# Table of density, volume per atom and Poisson's ratio for crystals that contain sulfur

We calculated the density, volume per atom and Poisson's ratio of 6 crystals that contain sulfur with PBE+D3(BJ), using VASP 6.6.1, and the results are given below.

```
crystal	density (g/cm³)	volume per atom (Å³)	Poisson's ratio
Al4Te2SeS (Pm)	3.7	26.72	0.26
TiS2 (Fd-3m)	3.4	18.43	0.25
PtSnSeS3 (Pm)	6.5	20.79	0.23
ZrSeS (P3m1)	4.9	23.08	0.21
Hf2Se3S (P-3m1)	7.4	23.53	0.21
W3MoTe2S6 (Pm)	7.9	19.28	0.21
```

At the top of the range in density stood W3MoTe2S6 with 7.9 g/cm³, and at the bottom TiS2 with 3.4 g/cm³. A higher density tended to go with a lower Poisson's ratio. This did not hold for Al4Te2SeS and TiS2. Al4Te2SeS had a higher density (3.7 g/cm³, against 3.4 g/cm³ for TiS2), and yet its Poisson's ratio was higher: 0.26 against 0.25.